For 14 cadmium-doped crystals that contain phosphorus, the table gives the substitution energy and maximum gap near the Fermi level that Quantum ESPRESSO yields at the PBEsol level.

| crystal | crystal structure | defect | substitution energy (eV) | max. gap near the Fermi level (eV) |
|---|---|---|---|---|
| AlIn3As3P | P3m1 | Cd-doped, cell of 32 atoms | 0.72 | 0.3 |
| GaInP2 | R3m | Cd-doped, cell of 32 atoms | 0.84 | 0.6 |
| Al3InAs3P | Cm | Cd-doped, cell of 32 atoms | 1.00 | 1.2 |
| Ga2AsP | P3m1 | Cd-doped, cell of 36 atoms | 1.16 | 0.4 |
| GaIn2P3 | I-4m2 | Cd-doped, −1% biaxial strain in the (001) plane, cell of 30 atoms | 1.25 | 0.8 |
| Ga3InP4 | R3m | Cd-doped, +3% biaxial strain in the (0001) plane, cell of 32 atoms | 1.26 | 0.6 |
| AlGaInP3 | P3m1 | Cd-doped, cell of 36 atoms | 1.27 | 1.0 |
| Ga5InP6 | Pmm2 | Cd-doped, cell of 24 atoms | 1.45 | 0.9 |
| AlInP2 | P-4m2 | Cd-doped, cell of 32 atoms | 1.69 | 1.5 |
| Al2GaInP4 | R3m | Cd-doped, cell of 32 atoms | 1.74 | 1.1 |
| Al2AsP | R3m | Cd-doped, cell of 28 atoms | 1.78 | 1.1 |
| Al3AsP2 | Imm2 | Cd-doped, cell of 30 atoms | 1.84 | 1.2 |
| TlPF6 | R-3m | Cd-doped, −1% biaxial strain in the (0001) plane, cell of 32 atoms | 2.19 | 2.6 |
| Al2AsPO8 | I-4 | Cd-doped, cell of 24 atoms | 7.37 | 4.0 |

Crystals with a larger maximum gap near the Fermi level mostly have a higher substitution energy as well. An exception is Cd-doped Al3InAs3P, whose maximum gap near the Fermi level of 1.2 eV is larger than that of Cd-doped Ga5InP6 (0.9 eV), while its substitution energy, 1.00 eV, is lower than that of Cd-doped Ga5InP6, 1.45 eV. Cd-doped Al2AsPO8 shows the highest substitution energy in the table (7.37 eV), while Cd-doped AlIn3As3P shows the lowest (0.72 eV).

The energies given are for neutral defects and for exchange of atoms with the pure elements.